Table of density and mean nearest-neighbour distance for crystals that contain tungsten

The table lists density and mean nearest-neighbour distance for 15 crystals that contain tungsten, calculated with r2SCAN in VASP 6.6.1. The mean atomic mass is taken from the formula, not computed.

```
crystal     structure  density (g/cm³)  mean atomic mass (u)  mean nearest-neighbour distance (Å)
CaMg5W2O12        P-1              5.5                  36.1                               1.9533
NaScW2O8          I-4              6.7                  47.0                               1.8892
BaSrMgWO6       F-43m              6.8                  52.9                               2.1260
VWSi4            C2/m              7.4                  57.9                               2.5596
La2MgWO6          R-3              7.8                  58.2                               2.1052
WSiC2            P3m1              8.4                  59.0                               1.9341
VW3Si8           Immm              8.7                  68.9                               2.5680
TiWSeS           P3m1              9.2                  85.7                               2.4785
IrRuW2O8         Cmm2              9.9                  65.7                               1.9450
W4Si5Ge3           Cm             10.8                  91.1                               2.6047
ZrHf2TiWN5       Imm2             11.4                  75.0                               2.1924
W3Mo5N8         P-6m2             11.8                  71.5                               2.1585
Hf3W3C5            Cm             14.2                 104.3                               2.1273
HfTiW4          F-43m             15.2                 160.3                               2.7992
TaW              R-3m             17.4                 182.4                               2.8331
```

Crystals with a higher density tend to have a higher mean atomic mass. The tendency fails for W3Mo5N8 compared with TiWSeS. Its density is higher (11.8 g/cm³ against 9.2 g/cm³), but its mean atomic mass is lower (71.5 u against 85.7 u).

More volume per atom makes TiWSeS less dense than W3Mo5N8 even though its atoms are heavier. The volumes per atom are 15.55 Å³ and 10.09 Å³. The highest density belongs to TaW, at 17.4 g/cm³, and the lowest density to CaMg5W2O12, at 5.5 g/cm³. Crystals that contain hafnium (3 in the table) average 13.6 g/cm³ in density, while the others average 9.2 g/cm³.